The values in the table were not taken from experiment but calculated with PBEsol in the unnamed code: they gave the change in volume per atom and distance to the site's neighbours of 11 lead-doped crystals that contain oxygen.

\begin{tabular}{lrrrr}
\hline
crystal & crystal structure & defect & change in volume (\%) & mean distance to neighbours (Å) \\
\hline
Fe2O3 & R-3c & Pb-doped, cell of 40 atoms & 7.5 & 2.1914 \\
GaInCu2O4 & Pmma & Pb-doped, cell of 32 atoms & 5.2 & 2.2981 \\
YGaO3 & P6\_3cm & Pb-doped, cell of 30 atoms & 4.1 & 2.2582 \\
NaLiTaNbO6 & R3 & Pb-doped, cell of 40 atoms & 2.8 & 2.5570 \\
NbInO4 & P2/c & Pb-doped, cell of 24 atoms & 2.6 & 2.2995 \\
ZrO2 & P2\_1/c & Pb-doped, cell of 24 atoms & 1.8 & 2.2200 \\
AlGaIn2O6 & P-6m2 & Pb-doped, cell of 40 atoms & 1.6 & 2.3006 \\
KSbO3 & R-3 & Pb-doped, cell of 40 atoms & 1.5 & 2.7229 \\
Zr5Ga3O & P6\_3/mcm & Pb-doped, cell of 36 atoms & 1.1 & 2.8298 \\
Sc6In2O & Fm-3m & Pb-doped, cell of 36 atoms & 0.2 & 3.1573 \\
LaAlO3 & R-3c & Pb-doped, cell of 40 atoms & 0.2 & 2.6973 \\
\hline
\end{tabular}

Crystals with a larger change in volume per atom mostly had a smaller distance to the site's neighbours, though the tendency was not strict. This did not hold for Pb-doped GaInCu2O4 and Pb-doped ZrO2. Although the change in volume per atom was larger for Pb-doped GaInCu2O4 (5.2 %) than for Pb-doped ZrO2 (1.8 %), the distance to the site's neighbours of Pb-doped GaInCu2O4 (2.2981 Å) was larger than that of Pb-doped ZrO2 (2.2200 Å).